Results for bulk modulus and elastic constant C13 of crystals that contain carbon

Calculated values of the bulk modulus and elastic constant C13 are reported here for 20 crystals that contain carbon. All calculations were carried out in UPET 0.3.1 at the PET-OMat-S level.

```
crystal     structure  bulk modulus (GPa)  C13 (GPa)
TaNb2CN2         P3m1               304.7        156
Hf2TaSiC2        P3m1               200.2        140
Ga2Fe3Co3C       P4mm               174.8        137
Hf2CrCN2         P3m1               224.9        132
V8Al2C3N3        P3m1               211.4        126
TiWSiC3          P3m1               191.0        124
Ti4Cr2CN        P-3m1               179.3        123
Nb4C5            I4/m               234.6        120
Hf2TiNb2C5       I4mm               253.0        111
Si2C             P3m1               130.1        110
TiCrAlC        P6_3mc               140.7         86
TiNbC            P3m1               166.8         85
Ti3C2F          P-4m2               139.9         79
HfSi3C4          P3m1               178.5         73
MnCoC2O6          R-3               103.7         65
TiIn3C3      P6_3/mmc                96.2         57
Cr2Cu2C        P4/mmm               140.5         47
Si2Ge3C          P3m1                81.9         41
GePb2C         P6_3mc                46.0         39
Si2Ge2PbC5        R3m               152.1         36
```

- Where the elastic constant C13 is higher, the bulk modulus is mostly higher too.
- This tendency is not followed by Ga2Fe3Co3C and Hf2TiNb2C5. Although Ga2Fe3Co3C has the higher elastic constant C13 (137 GPa, compared with 111 GPa for Hf2TiNb2C5), its bulk modulus of 174.8 GPa is lower than the 253.0 GPa of Hf2TiNb2C5.
- A deviation of the same kind is observed for MnCoC2O6 relative to Si2Ge2PbC5. The elastic constant C13 of MnCoC2O6 is higher, at 65 GPa against 36 GPa, but a lower bulk modulus is obtained for it (103.7 GPa against 152.1 GPa).